This table holds calculated values for 15 point defects in crystals that contain hafnium. It gives their maximum shift of a host atom and density of states near the Fermi level. PBE+D3(BJ) in the unnamed plane-wave code was used.

```
crystal      crystal structure                                                defect  max. shift of a host atom (Å)  DOS within 0.4 eV of the Fermi level (states/eV per atom)
ZrHf2Te3Se3               P3m1            Te vacancy (site 3 of 3), cell of 35 atoms                           0.02                                                       0.33
HfTe2                CdI2 type                          Hf vacancy, cell of 26 atoms                           0.03                                                       0.39
ZrHf2Nb2S10                 Cm     Hf-on-Nb antisite (site 1 of 2), cell of 30 atoms                           0.08                                                       0.25
HfTaSeS3                  P3m1             S vacancy (site 1 of 3), cell of 23 atoms                           0.08                                                       0.34
Hf2Te2SeS                   Cm             S vacancy (site 1 of 2), cell of 23 atoms                           0.08                                                       0.39
HfVS4                     C2/m                    Hf-on-V antisite, cell of 36 atoms                           0.13                                                       0.42
ZrHfTe2Se2                P3m1                   Te-on-Zr antisite, cell of 24 atoms                           0.15                                                       0.18
HfTeS                     P3m1      Te-on-S antisite (site 3 of 4), cell of 36 atoms                           0.16                                                       0.26
HfTaTeSe3                   Pm  Hf vacancy (next to 3 Se and 3 Te), cell of 23 atoms                           0.20                                                       0.39
HfTiTe4                  P-3m1    Ti-on-Te antisite (next to 3 Hf), cell of 24 atoms                           0.21                                                       0.62
Hf4TiSe8S2                P3m1            Se vacancy (site 3 of 8), cell of 44 atoms                           0.29                                                       0.26
Hf3TaTeSe7                P3m1            Se vacancy (site 2 of 7), cell of 35 atoms                           0.44                                                       0.29
HfNbSnS6                  P3m1             S vacancy (site 1 of 6), cell of 35 atoms                           0.71                                                       0.27
Hf2TeSe2S                 P3m1                     Hf interstitial, cell of 25 atoms                           2.67                                                       0.32
HfNb2SnS8                 P3m1                     Nb interstitial, cell of 49 atoms                           2.87                                                       0.36
```

In this table, the maximum shift of a host atom does not follow the density of states near the Fermi level in any clear way. The largest value of the density of states near the Fermi level is 0.62 states/eV per atom, for the Ti-on-Te antisite in HfTiTe4. The smallest is 0.18 states/eV per atom, for the Te-on-Zr antisite in ZrHfTe2Se2.